For 9 crystals of two elements, the volume per atom and density were calculated with PBE, using the unnamed code. The results are collected in the table that follows. The mean atomic mass is included for reference. It depends only on the formula and not on any calculation.

| crystal | structure | mean atomic mass (u) | volume per atom (Å³) | density (g/cm³) |
|---|---|---|---|---|
| Na3N2 | P6/mmm | 19 | 20.02 | 1.6 |
| KAl2 | fluorite | 31 | 35.25 | 1.5 |
| Al7Sn | Fm-3m | 38 | 18.10 | 3.5 |
| MgS | P4_12_12 | 28 | 22.41 | 2.1 |
| InSe | Fd-3m | 97 | 24.91 | 6.5 |
| LiSb2 | P6/mmm | 83 | 26.04 | 5.3 |
| CsGe3 | P6/mmm | 88 | 28.41 | 5.1 |
| TiH3 | P6_3/mmc | 13 | 6.08 | 3.5 |
| LiF | P4_3 | 13 | 11.44 | 1.9 |

As a rule, though not without exceptions, the volume per atom rises with the mean atomic mass. The trend fails for InSe against KAl2: InSe leads in mean atomic mass (97 u against 31 u), but its volume per atom is smaller (24.91 Å³ against 35.25 Å³). The spread in volume per atom is bounded by TiH3, at 6.08 Å³, and KAl2, at 35.25 Å³.